Calculated shear modulus and elastic constant C12 across crystals of three elements

We run the unnamed code with PBE on 12 crystals of three elements and report their calculated shear modulus and elastic constant C12 in the table.

<table>
<tr><th>crystal</th><th>structure</th><th>shear modulus (GPa)</th><th>C12 (GPa)</th></tr>
<tr><td>MgTl2As2</td><td>R-3m</td><td>10.17</td><td>21.8</td></tr>
<tr><td>GdLuIn2</td><td>Heusler</td><td>20.76</td><td>50.4</td></tr>
<tr><td>Cd2SeS</td><td>R-3m</td><td>30.10</td><td>46.5</td></tr>
<tr><td>Al4CoAg</td><td>R-3m</td><td>33.00</td><td>69.6</td></tr>
<tr><td>Zr3Si3N8</td><td>P-6</td><td>37.31</td><td>134.9</td></tr>
<tr><td>LiZnAs</td><td>half-Heusler</td><td>40.31</td><td>30.6</td></tr>
<tr><td>Ca3SnO</td><td>Pm-3m</td><td>45.79</td><td>28.7</td></tr>
<tr><td>TiMnCo2</td><td>Heusler</td><td>80.20</td><td>137.6</td></tr>
<tr><td>MgSiO3</td><td>R-3</td><td>117.02</td><td>138.7</td></tr>
<tr><td>Sc4InN5</td><td>R-3m</td><td>128.81</td><td>101.5</td></tr>
<tr><td>Ti3InN4</td><td>Pm-3m</td><td>139.04</td><td>143.4</td></tr>
<tr><td>AlBN2</td><td>P3m1</td><td>142.79</td><td>167.8</td></tr>
</table>

Crystals with a higher elastic constant C12 mostly have a higher shear modulus as well. One exception involves GdLuIn2 and Ca3SnO. The elastic constant C12 of GdLuIn2 is higher (50.4 GPa against 28.7 GPa), but its shear modulus is lower (20.76 GPa against 45.79 GPa). Al4CoAg and LiZnAs likewise break the pattern. Al4CoAg shows the higher elastic constant C12, 69.6 GPa compared with 30.6 GPa, but its shear modulus is lower, at 33.00 GPa compared with 40.31 GPa for LiZnAs. AlBN2 shows the highest elastic constant C12 in the table (167.8 GPa), while MgTl2As2 shows the lowest (21.8 GPa).